This brief covers 7 crystals of space group R3c that contain oxygen. Their minimum direct gap and effective hole mass were calculated with PBE, run in CP2K 2026.2. The geometries used were relaxed with PBEsol in advance. The mean atomic mass is not a calculated result but follows from the formula.

| crystal | minimum direct gap (eV) | mean atomic mass (u) | hole mass (mₑ) |
|---|---|---|---|
| ScAlO3 | 4.865 | 24 | 1.108 |
| AlBiO3 | 2.931 | 57 | 1.569 |
| LiNbO3 | 3.567 | 30 | 1.895 |
| CdSnO3 | 0.783 | 56 | 2.231 |
| AlInO3 | 2.467 | 38 | 2.829 |
| ScGaO3 | 3.978 | 33 | 2.013 |
| ZrCdO3 | 2.673 | 50 | 2.316 |

On the whole, the minimum direct gap falls as the effective hole mass rises. Compare ScGaO3 with AlBiO3: the effective hole mass is 2.013 mₑ against 1.569 mₑ, so larger for ScGaO3, while the minimum direct gap of ScGaO3 is larger, 3.978 eV against 2.931 eV. The effective hole mass of AlInO3 is the largest in the table, at 2.829 mₑ, and that of ScAlO3 the smallest, at 1.108 mₑ.